The values below are energy above the bulk and effective electron mass of 7 sheets that contain bismuth, computed with rev-vdW-DF2 as implemented in VASP.

| crystal | form | energy above the bulk (J/m²) | electron mass (mₑ) |
|---|---|---|---|
| BiBr3 | single layer | 0.17 | 0.486 |
| NbSn2BiO6 | single layer | 0.20 | 5.119 |
| BiSb3Te6 | single layer | 0.32 | 0.094 |
| Bi2BrClO2 | single layer | 0.33 | 0.260 |
| BiSbTe2Se | 3 layers | 0.35 | 0.085 |
| Bi2Te3 | 3 layers | 0.35 | 0.078 |
| BiSb5Te9 | 2 layers | 0.36 | 0.085 |

The effective electron mass ranges from 0.078 mₑ for Bi2Te3 to 5.119 mₑ for NbSn2BiO6. Crystals with a higher energy above the bulk mostly have a smaller effective electron mass, though not without exception. BiSb5Te9 has a higher energy above the bulk than Bi2Te3 (0.36 J/m² against 0.35 J/m²), yet its effective electron mass is larger: 0.085 mₑ against 0.078 mₑ. For the 4 crystals that contain tellurium, the mean effective electron mass comes to 0.086 mₑ. The remaining crystals average 1.955 mₑ.